### Calculated Debye temperature and longitudinal speed of sound of crystals that contain sodium

The following Debye temperature and longitudinal speed of sound of 10 crystals that contain sodium come from calculations I ran in SevenNet with SevenNet-l3i5+D3(BJ). Note on the table: the mean atomic mass is taken from the formula and is not a calculated quantity.

```
crystal,elastic Debye temperature (K),mean atomic mass (u),longitudinal speed of sound (km/s)
NaLiAl2O4 (C2/m),838,18.49,8.9
BaNaHfNbO6 (F-43m),537,52.77,6.9
NaNbO3 (R3c),436,32.78,6.0
NaSn2BiO6 (P4/mmm),447,56.54,5.9
Na2La2Si3O10 (I4/mmm),542,33.41,5.9
Na2NbBiO6 (R3),438,44.39,5.8
Na2GeO2 (P2_12_12_1),389,30.12,4.8
NaBiO3 (R-3c),334,55.99,4.8
Na5Cl4F (I4/mmm),289,27.57,4.5
Na3ZrF8 (Cmcm),297,26.01,4.2
```

- Crystals with a higher Debye temperature mostly have a higher longitudinal speed of sound as well.
- The tendency does not hold for NaSn2BiO6 and NaNbO3. Although NaSn2BiO6 has the higher Debye temperature, 447 K compared with 436 K, its longitudinal speed of sound of 5.9 km/s is lower than the 6.0 km/s of NaNbO3.
- The longitudinal speed of sound is highest for NaLiAl2O4 and lowest for Na3ZrF8.